The formation energy and maximum atomic spin moment of crystals of space group P4mm

The entries of the following table give the formation energy and maximum atomic spin moment of 12 crystals of space group P4mm, as computed with PBE in VASP.

```
crystal      formation energy (eV/atom)  max. spin moment of an atom (μB)
FeNi4Cu2Pt                       −0.040                              2.89
Ti3CrAl11Ga                      −0.323                              2.17
MnFe4Ni3Pd2                      −0.027                              3.51
MnFe3Ni2Pd2                      −0.032                              3.54
VSi2BiS2                         −0.082                              1.02
Fe3CoNiPd                         0.031                              2.91
Mn5Pd15B                         −0.225                              4.12
Ti7Al4Cu3                        −0.266                              0.36
La2Fe4Si3Sb                      −0.540                              0.00
MnCdNiAg                          0.215                              3.84
Y2AlCo2As                        −0.641                              0.33
Ce2AlCo2As                       −0.562                              0.60
```

Of the crystals listed, MnCdNiAg has the highest formation energy (0.215 eV/atom), while the lowest formation energy belongs to Y2AlCo2As (−0.641 eV/atom). Sorting the crystals by maximum atomic spin moment reveals a general tendency for the formation energy to be higher where the maximum atomic spin moment is larger. Comparing Mn5Pd15B with Fe3CoNiPd shows a departure from the tendency: Mn5Pd15B has the larger maximum atomic spin moment (4.12 μB versus 2.91 μB) but the lower formation energy (−0.225 eV/atom versus 0.031 eV/atom). Separating the table into the 5 crystals that contain nickel and the rest gives mean values of the formation energy of 0.029 eV/atom and −0.377 eV/atom respectively.